**Crystals of space group C2, calculated minimum direct gap and formation energy**

This table holds calculated minimum direct gap and formation energy of 10 crystals of space group C2. Method: r2SCAN, program: GPAW 26.7.0. Unlike the other columns, mean atomic mass needs no calculation beyond the formula.

| crystal | minimum direct gap (eV) | formation energy (eV/atom) | mean atomic mass (u) |
|---|---|---|---|
| In2Au2SeS3 | 1.804 | −0.449 | 99.8 |
| Al2In4B2Sb3As5 | 0.173 | −0.114 | 79.7 |
| MgAlInTe2S2 | 1.963 | −0.933 | 69.3 |
| Ge2Se3S | 2.263 | −0.341 | 69.0 |
| V2Pb3O8 | 3.126 | −2.054 | 65.5 |
| HfWO5 | 2.873 | −2.872 | 63.2 |
| Lu2TaNbO8 | 4.280 | −3.484 | 62.6 |
| TaNbAg2O6 | 1.957 | −2.110 | 58.6 |
| LaTa2AlO8 | 4.046 | −3.174 | 54.6 |
| TiWO5 | 2.602 | −2.686 | 44.5 |

- The formation energy and the minimum direct gap tend to move in opposite directions: a higher formation energy mostly comes with a smaller minimum direct gap.
- An exception: Ge2Se3S has a higher formation energy than TaNbAg2O6 (−0.341 eV/atom against −2.110 eV/atom), while its minimum direct gap is larger (2.263 eV against 1.957 eV).
- Lu2TaNbO8 has the largest minimum direct gap in the table, 4.280 eV, and Al2In4B2Sb3As5 the smallest, 0.173 eV.